## Fermi velocity, lattice parameter a, density of states near the Fermi level and density of crystals of space group I-4m2 that contain platinum

For 6 crystals of space group I-4m2 that contain platinum I calculated the Fermi velocity, lattice parameter a, density of states near the Fermi level and density with r2SCAN, running the calculations in the unnamed plane-wave code. The table lists the results.

| crystal | mean Fermi velocity (×10⁵ m/s) | a (Å) | DOS within 0.2 eV of the Fermi level (states/eV per atom) | density (g/cm³) |
|---|---|---|---|---|
| PtGe | 7.72 | 4.9375 | 0.5 | 13.056 |
| PdPtSi | 7.31 | 4.0525 | 0.4 | 11.888 |
| PdPtGe | 10.01 | 3.9987 | 0.3 | 12.555 |
| NiPtSi | 5.82 | 3.9025 | 0.5 | 11.270 |
| NbAl2Pt | 3.50 | 3.8193 | 0.7 | 9.078 |
| AlCu2Pt | 8.32 | 3.7637 | 0.3 | 11.158 |

In this table PtGe reaches the largest lattice parameter a, 4.9375 Å, while AlCu2Pt has the smallest lattice parameter a, 3.7637 Å. As a rule, the lattice parameter a is larger where the density is higher, though not in every case. Compare PdPtGe with PdPtSi. With 12.555 g/cm³ against 11.888 g/cm³, PdPtGe has a higher density, yet its lattice parameter a of 3.9987 Å is smaller than the 4.0525 Å of PdPtSi.